Using LAMMPS at the EAM level, we have calculated the minimum optical phonon frequency, elastic constant C12, elastic constant C44 and volume per atom of 14 crystals that contain platinum, and the table below sets them side by side.

| crystal | structure | min. optical phonon at Γ (cm⁻¹) | C12 (GPa) | C44 (GPa) | volume per atom (Å³) |
|---|---|---|---|---|---|
| Fe2Ni9Pt | P4/mmm | 91.68 | 150.44 | 116.56 | 11.160 |
| Fe8Co7Pt | P4/mmm | 50.45 | 181.71 | 128.25 | 11.443 |
| Fe2Co2NiPt | P4mm | 108.35 | 192.63 | 123.13 | 11.486 |
| Ni9PdPt2 | P4/mmm | 76.99 | 172.11 | 100.60 | 11.625 |
| Co3Ni3Pt2 | P4mm | 91.64 | 179.31 | 93.92 | 11.649 |
| NiCu2Pt | P4/mmm | 144.87 | 172.01 | 87.38 | 11.692 |
| Fe6AgPt | P4/mmm | 97.37 | 103.42 | 75.76 | 12.768 |
| FePt | P4/mmm | 160.98 | 140.62 | 87.60 | 12.845 |
| Co2PdPt | P4mm | 37.56 | 135.40 | 97.07 | 13.006 |
| FePdPt2 | P4/mmm | 110.79 | 226.26 | 100.39 | 13.862 |
| AlCoPt2 | R3m | 60.05 | 171.34 | 53.54 | 14.252 |
| PdPt5 | P-6m2 | 30.89 | 242.32 | 42.35 | 15.130 |
| Al3CuPt | P3m1 | 61.97 | 99.79 | 21.78 | 15.787 |
| Ta3Pt | Pm-3n | 68.75 | 115.02 | 33.49 | 18.119 |

On the whole, crystals with a higher elastic constant C44 tend to have a smaller volume per atom, although the trend is not without exceptions. FePdPt2 is one case that doesn't fit. Its elastic constant C44 of 100.39 GPa is higher than the 87.38 GPa of NiCu2Pt. Its volume per atom of 13.862 Å³ is larger than the 11.692 Å³ of NiCu2Pt. The elastic constant C44 ranges from 21.78 GPa for Al3CuPt up to 128.25 GPa for Fe8Co7Pt. For the 6 crystals that contain iron, the mean elastic constant C44 is 105.28 GPa, and for all the others it is 66.27 GPa.